The table lists the maximum shift of a host atom and outward shift of the neighbours of 14 point defects in crystals that contain nitrogen, which we calculate with PBE in Quantum ESPRESSO.

```
crystal    crystal structure                                                              defect  max. shift of a host atom (Å)  mean outward shift of neighbours (Å)
GaIn3N4                   Pm                                        Ga vacancy, cell of 31 atoms                           0.45                                  0.37
ScAl5N6                   R3                          Al vacancy (site 2 of 3), cell of 23 atoms                           0.34                                  0.30
BN                     I-4m2  B vacancy, −2% biaxial strain in the (001) plane, cell of 31 atoms                           0.12                                  0.12
Ti2CN                 P4/mmm                                         N vacancy, cell of 31 atoms                           0.11                                  0.10
YScAlN3                 P3m1                  N vacancy (next to 3 Al and 3 Y), cell of 23 atoms                           0.11                                  0.07
Ti6AlTlN2              Fm-3m                                        Al vacancy, cell of 39 atoms                           0.06                                  0.06
Ta5MoN6                P-31m                          Ta vacancy (site 1 of 3), cell of 35 atoms                           0.16                                  0.05
ZrTiN2                  R-3m                                        Zr vacancy, cell of 27 atoms                           0.14                                  0.04
Sc2InN3                P-3m1                           N vacancy (site 2 of 4), cell of 35 atoms                           0.06                                  0.03
Si5GeN8                   Pm                           N vacancy (site 6 of 8), cell of 27 atoms                           0.05                                 −0.03
Ga5InN6                 P3m1                           N vacancy (site 1 of 6), cell of 35 atoms                           0.09                                 −0.04
YSc2AlN4                  P2                    Al-on-Y antisite (site 2 of 2), cell of 32 atoms                           0.65                                 −0.12
Al3InN4                 P3m1                                 Al-on-In antisite, cell of 32 atoms                           0.24                                 −0.19
In2PN                    R3m                          In vacancy (next to 4 P), cell of 31 atoms                           0.48                                 −0.41
```

The outward shift of the neighbours does not follow the maximum shift of a host atom in any clear way in this set. The Ga vacancy in GaIn3N4 has the largest outward shift of the neighbours in the table, 0.37 Å, and the In vacancy in In2PN has the smallest outward shift of the neighbours, −0.41 Å.